Calculated density and minimum direct gap of crystals of two elements

The table lists the density and minimum direct gap of 9 crystals of two elements, calculated with PBE+D3(BJ) in VASP.

```
crystal  structure  density (g/cm³)  minimum direct gap (eV)
SiO2        P3_121             2.63                    6.098
CdCl2        P-3m1             4.03                    3.553
As2O3         Fdd2             3.85                    3.414
CdF2         P-3m1             6.11                    2.653
PbI2          R-3m             6.08                    2.197
Sn5O6       P2_1/c             5.96                    1.681
Se3Cl2      P2_1/c             3.96                    1.615
Li2P3         C2/m             1.98                    0.839
TeI            P-1             5.63                    0.547
```

Sorting by minimum direct gap leaves the density without a recognizable pattern. TeI marks the lower end of the minimum direct gap values with 0.547 eV, and SiO2 the upper end with 6.098 eV. Among the 3 crystals that contain oxygen, the mean minimum direct gap is 3.731 eV, against 1.901 eV for all other entries.